### The minimum direct gap, mean nearest-neighbour distance and electron affinity of films that contain magnesium

The table below lists the minimum direct gap, mean nearest-neighbour distance and electron affinity of 10 films that contain magnesium, all of which were calculated with r2SCAN in the unnamed plane-wave code.

| crystal | crystal structure | film | minimum direct gap (eV) | mean nearest-neighbour distance (Å) | electron affinity (eV) |
|---|---|---|---|---|---|
| Mg2ZnCdSe4(100) | I-42m | 8.9 Å | 0.66 | 2.4417 | 5.5 |
| MgO(110) | rock salt | 6.0 Å | 2.60 | 1.9920 | 2.3 |
| MgZn4Te5(11-20) | R3m | 4.3 Å | 2.54 | 2.5934 | 3.1 |
| Mg3Zn2CdO6(10-10) | P31m | 14.9 Å | 2.08 | 1.9593 | 3.9 |
| Mg4Se3S(11-20) | P-6m2 | 6.7 Å | 2.96 | 2.5151 | 2.8 |
| MgGeO3(10-11) | R-3 | 8.2 Å | 3.08 | 1.8472 | 3.1 |
| MgZn2Cd3O6(10-10) | P31m | 5.1 Å | 1.73 | 1.9531 | 4.3 |
| MgCN2(11-20) | P6_3/mmc | 6.5 Å | 3.94 | 1.4387 | 1.8 |
| Mg2SbN3(110) | Cmc2_1 | 5.1 Å | 1.10 | 1.9662 | 4.3 |
| Mg2As2O7(110) | C2/m | 5.2 Å | 4.25 | 1.7391 | 3.8 |

The table suggests that a larger minimum direct gap goes, more often than not, with a smaller electron affinity. Against this trend, Mg2As2O7(110) combines a larger minimum direct gap than MgO(110) (4.25 eV versus 2.60 eV) with an electron affinity that is larger (3.8 eV versus 2.3 eV).